# Table of maximum atomic spin moment and gap between filled and empty levels, point defects in crystals that contain selenium

For 8 point defects in crystals that contain selenium, the maximum atomic spin moment and gap between filled and empty levels were calculated in the unnamed plane-wave code with r2SCAN. The results are tabulated here. Before these calculations, each structure was relaxed with PBE.

```
crystal        crystal structure                                            defect  max. spin moment of an atom (μB)  gap between filled and empty levels (eV)
GaInCdSe4                    I-4                        Pb-doped, cell of 35 atoms                               0.1                                       0.1
SnSe2                      I-42d                        As-doped, cell of 30 atoms                               0.4                                       1.0
BeCdTeSe                    P3m1                        Bi-doped, cell of 36 atoms                               0.1                                       0.0
TiSe2O6                   P2_1/c                        Ta-doped, cell of 36 atoms                               0.3                                       0.0
MgSeO4                      Cmcm                         V-doped, cell of 36 atoms                               0.2                                       0.1
Mg2Zn3SnSe3S3               P31m                        Sb-doped, cell of 36 atoms                               0.2                                       0.2
NbAu3Se3S                    R3m                         W-doped, cell of 32 atoms                               0.5                                       0.0
Pb4TeSeS2                   P2/m  Pb-on-S antisite (site 1 of 2), cell of 32 atoms                               0.4                                       0.0
```

Across these crystals, the maximum atomic spin moment does not follow the gap between filled and empty levels in any clear way. The 3 crystals that contain sulfur have a mean maximum atomic spin moment of 0.4 μB, the others one of 0.2 μB.